# Crystals of space group Pmmn, formation energy, maximum zone-centre phonon frequency without LO shift and volume per atom

I calculated the formation energy, maximum zone-centre phonon frequency without LO shift and volume per atom of 7 crystals of space group Pmmn with SevenNet-l3i5, using SevenNet, and collected the results in the table below.

```
crystal	formation energy (eV/atom)	max. phonon at Γ, no LO shift (cm⁻¹)	volume per atom (Å³)
TaNbC2	-0.583	625	11.4
BaSrCuO3	-2.010	535	16.3
Ta3CuO8	-2.433	941	13.7
Mg2Zn2OF6	-2.736	581	11.2
Mg2Hg2OF6	-2.291	519	13.5
LiTa3O8	-2.732	977	13.8
HfNbC2	-0.805	650	12.0
```

Knowing the formation energy of a crystal in this table tells little about its maximum zone-centre phonon frequency without LO shift. The 3 crystals that contain tantalum have a mean maximum zone-centre phonon frequency without LO shift of 848 cm⁻¹, the others one of 571 cm⁻¹. These results do not establish that all of the crystals can be produced. Some of them have so far only been described on paper.